Listed: ionisation energy, electron affinity and minimum direct gap of 10 films with (11-20) faces. All values were calculated with r2SCAN in VASP. Relaxation of the structures had been done with PBE in advance.

| crystal | crystal structure | film | ionisation energy (eV) | electron affinity (eV) | minimum direct gap (eV) |
|---|---|---|---|---|---|
| GeTe(11-20) | R3m | 6.3 Å | 5.1 | 4.34 | 0.85 |
| B2SbP(11-20) | P3m1 | 6.9 Å | 5.0 | 4.27 | 1.08 |
| In5As2P3(11-20) | R3m | 8.6 Å | 5.3 | 4.00 | 1.34 |
| AlIn2As3(11-20) | P3m1 | 8.5 Å | 5.3 | 3.92 | 1.41 |
| Al2AsP(11-20) | P3m1 | 7.9 Å | 5.9 | 3.81 | 2.13 |
| Ga2AsN(11-20) | P3m1 | 3.6 Å | 5.5 | 3.16 | 2.37 |
| ScAlN2(11-20) | – | 9 Å, Al at the surface | 3.9 | 2.56 | 1.76 |
| KYS2(11-20) | R-3m | 6.1 Å | 4.5 | 2.27 | 2.19 |
| LiMgH3(11-20) | R3c | 5.0 Å | 5.4 | 1.96 | 3.67 |
| LiCl(11-20) | wurtzite | 13.7 Å | 7.9 | 1.37 | 6.58 |

Where the electron affinity is larger, the minimum direct gap is mostly smaller. Against the tendency, the minimum direct gap of Al2AsP(11-20) is larger than that of ScAlN2(11-20) (2.13 eV against 1.76 eV), although Al2AsP(11-20) has the larger electron affinity (3.81 eV against 2.56 eV).